This table holds calculated maximum atomic spin moments for 16 crystals that contain titanium. The calculations used LDA and were run in Quantum ESPRESSO 7.5. Unlike the other columns, the mean atomic mass follows directly from the formula.

| crystal | structure | max. spin moment of an atom (μB) | mean atomic mass (u) |
|---|---|---|---|
| HfTi2VO8 | Cmmm | 0.662 | 38 |
| Hf2TiVO8 | Pmmm | 0.795 | 49 |
| TiMnPb2O6 | P4/mmm | 2.292 | 61 |
| Sr2TiMnO6 | Fm-3m | 2.246 | 37 |
| TiAlNi | Amm2 | 0.304 | 45 |
| TiCu | CsCl type | 0.292 | 56 |
| La2TiMnO6 | Fm-3m | 1.069 | 48 |
| Ti3VN4 | Pm-3m | 0.000 | 31 |
| TiNbO4 | I-4m2 | 0.000 | 34 |
| TiMnIn2O6 | P-6m2 | 2.766 | 43 |
| TiGaO3 | R3c | 0.643 | 33 |
| Ca2TiMnO6 | P4/mmm | 2.206 | 28 |
| Sr2TiMnO6 | P4/mmm | 2.248 | 37 |
| TiFeRhRe | P4mm | 1.388 | 98 |
| Ti2MnO4 | F-43m | 3.620 | 31 |
| TiFe2O4 | spinel | 3.310 | 32 |

The mean maximum atomic spin moment is 2.350 μB for crystals that contain manganese, of which there are 7. For the rest it is 0.822 μB. Knowing the maximum atomic spin moment of a crystal here says little about its mean atomic mass.

Some of these crystals exist only on paper. Calculations like these cannot show whether all of them can be made.